# Overview of Debye temperature, entropy at 298 K and heat capacity at 300 K for crystals of space group I4/mmm

I've put the Debye temperature, entropy at 298 K and heat capacity at 300 K of 18 crystals of space group I4/mmm into the table below. The figures come from PBEsol calculations run in VASP.

| crystal | elastic Debye temperature (K) | entropy at 298 K (J/(K·mol of atoms)) | isobaric heat capacity at 300 K (J/(K·mol of atoms)) |
|---|---|---|---|
| Hf2Au | 245.6 | 46 | 25.02 |
| TlCu2S2 | 218.2 | 41 | 25.14 |
| SrRh2Ge2 | 351.1 | 34 | 24.08 |
| SrPd2Si2 | 340.8 | 33 | 24.13 |
| Ti2Ag | 342.5 | 33 | 24.13 |
| CaRu2Ge2 | 341.9 | 31 | 23.81 |
| YPd2Si2 | 373.7 | 31 | 23.47 |
| BaO2 | 344.7 | 31 | 23.10 |
| LaNi2P2 | 466.1 | 30 | 23.75 |
| V2Sn | 427.9 | 28 | 23.70 |
| YOs2Si2 | 379.1 | 28 | 22.58 |
| TaSi2 | 544.9 | 24 | 22.48 |
| NbAl3 | 642.3 | 22 | 22.12 |
| LuNi2B2C | 463.1 | 21 | 19.18 |
| YCo2B2 | 608.7 | 19 | 19.70 |
| Sc2InN3 | 690.3 | 19 | 20.07 |
| HfTi2N3 | 709.2 | 18 | 19.26 |
| ZrTi3H8 | 418.6 | 10 | 9.51 |

If you compare two crystals, the one with the higher entropy at 298 K usually has the lower Debye temperature. NbAl3 has a higher entropy at 298 K than ZrTi3H8 (22 J/(K·mol of atoms) against 10 J/(K·mol of atoms)), but its Debye temperature, 642.3 K, is higher than that of ZrTi3H8, 418.6 K. Comparing SrRh2Ge2 with CaRu2Ge2 turns up another exception. The entropy at 298 K of SrRh2Ge2 is higher at 34 J/(K·mol of atoms), against 31 J/(K·mol of atoms) for CaRu2Ge2, whereas its Debye temperature is higher, at 351.1 K against 341.9 K. The Debye temperature ranges from 218.2 K for TlCu2S2 up to 709.2 K for HfTi2N3.